Minimum direct gap, mean nearest-neighbour distance and maximum zone-centre phonon frequency without LO shift computed for a set of crystals that contain platinum

The minimum direct gap, mean nearest-neighbour distance and maximum zone-centre phonon frequency without LO shift given here for 16 crystals that contain platinum are results of PBE calculations run in VASP 6.6.1.

```
crystal                minimum direct gap (eV)  mean nearest-neighbour distance (Å)  max. phonon at Γ, no LO shift (cm⁻¹)
K2PtH6 (Fm-3m)                             4.1                               1.9363                                  2082
CdPtF6 (R-3)                               2.0                               2.0065                                   579
ZnPtF6 (R-3)                               1.9                               1.9820                                   584
Na2PtO2 (Immm)                             1.9                               2.1805                                   529
ZrPtSi (half-Heusler)                      1.9                               2.6546                                   254
TiPtSi (half-Heusler)                      1.7                               2.5535                                   282
CsKPtBr3Cl3 (R3m)                          1.7                               2.6840                                   303
K2PtBr4 (P4/mmm)                           1.5                               2.7544                                   220
Cs2PtBr6 (Fm-3m)                           1.4                               2.8214                                   218
Rb2PtBr6 (Fm-3m)                           1.3                               2.7937                                   222
LiPtClO6 (P312)                            1.2                               1.8433                                   693
Ti3Pt3SiGe2 (I-4m2)                        1.1                               2.5707                                   320
K2PtC2 (P-3m1)                             1.0                               2.1292                                  1782
PtO2 (Pnnm)                                0.8                               2.0304                                   669
Ti3NiPt2Ge3 (I-4m2)                        0.8                               2.5290                                   284
Hf2NiPtGe2 (P-4m2)                         0.6                               2.5764                                   231
```

K2PtH6 has the largest minimum direct gap in the set, 4.1 eV, while Hf2NiPtGe2 has the smallest minimum direct gap, 0.6 eV. No clear trend links the minimum direct gap to the mean nearest-neighbour distance here. The mean minimum direct gap is 0.8 eV for the 3 crystals that contain germanium and 1.7 eV for the others.